The table lists the mean nearest-neighbour distance and surface energy of 11 films with (11-20) faces, calculated with PET-OMat-S in UPET 0.3.1.

| crystal | crystal structure | film | mean nearest-neighbour distance (Å) | surface energy (J/m²) |
|---|---|---|---|---|
| AlInBi2(11-20) | R-3m | 8.5 Å | 2.9791 | 0.33 |
| GaIn2Sb3(11-20) | P3m1 | 4.5 Å | 2.7436 | 0.31 |
| Hg2TeSe(11-20) | P3m1 | 9.1 Å | 2.7011 | 0.06 |
| Al2InAs3(11-20) | P3m1 | 8.2 Å | 2.4912 | 0.56 |
| AlGa2As3(11-20) | P3m1 | 8.1 Å | 2.4656 | 0.60 |
| FeNi(11-20) | R-3m | 6.2 Å | 2.4223 | 2.34 |
| FeCoSi4(11-20) | R-3m | 5.7 Å | 2.2972 | 1.57 |
| WN(11-20) | WC type | 4.3 Å | 2.1066 | 1.96 |
| MoN(11-20) | P6_3/mmc | 7.0 Å | 2.0952 | 2.08 |
| MgZnO2(11-20) | R3m | 8.1 Å | 1.9380 | 1.12 |
| LiTaO3(11-20) | R3c | 5.1 Å | 1.8746 | 0.94 |

As a tendency, a larger mean nearest-neighbour distance goes with a lower surface energy. For FeNi(11-20) and LiTaO3(11-20) the order is different: FeNi(11-20) has the larger mean nearest-neighbour distance (2.4223 Å versus 1.8746 Å), while its surface energy (2.34 J/m²) is higher than that of LiTaO3(11-20) (0.94 J/m²). AlGa2As3(11-20) and FeNi(11-20) have nearly the same mean nearest-neighbour distance (2.4656 Å and 2.4223 Å) but clearly different surface energy: 0.60 J/m² against 2.34 J/m².